Density of states near the Fermi level and volume per atom of crystals of space group R3m

Below, density of states near the Fermi level and volume per atom for 10 crystals of space group R3m. All of it was calculated in GPAW at the PBEsol level.

| crystal | DOS within 0.2 eV of the Fermi level (states/eV per atom) | volume per atom (Å³) |
|---|---|---|
| NiCu4AgSn2 | 0.3 | 14.4 |
| AlInBi2 | 0.0 | 34.7 |
| Ge3Pb | 0.1 | 27.1 |
| CdGeN2 | 0.1 | 13.5 |
| AlCu5AgSn | 0.3 | 13.9 |
| Zn5AlAgSn | 0.3 | 17.3 |
| Fe2BiPO6 | 0.4 | 12.1 |
| Hg2TeS | 0.1 | 29.9 |
| CoNiSi3Ge | 0.2 | 13.3 |
| InCuO3 | 0.4 | 11.3 |

The volume per atom spans from InCuO3, at 11.3 Å³, to AlInBi2, at 34.7 Å³. Density of states near the Fermi level and volume per atom roughly move against each other: where the density of states near the Fermi level is higher, the volume per atom is mostly smaller. Take Zn5AlAgSn and CdGeN2: the density of states near the Fermi level is higher for Zn5AlAgSn (0.3 states/eV per atom against 0.1 states/eV per atom), but the volume per atom is larger (17.3 Å³ against 13.5 Å³). A further case that does not fit is NiCu4AgSn2 against CoNiSi3Ge. Here NiCu4AgSn2 has the higher density of states near the Fermi level, 0.3 states/eV per atom to 0.2 states/eV per atom, but its volume per atom is larger, 14.4 Å³ to 13.3 Å³. For the 3 crystals that contain copper, the mean volume per atom comes to 13.2 Å³. The others average 21.1 Å³. Calculations of this kind cannot show whether each of these crystals can be made, and some of them exist only on paper.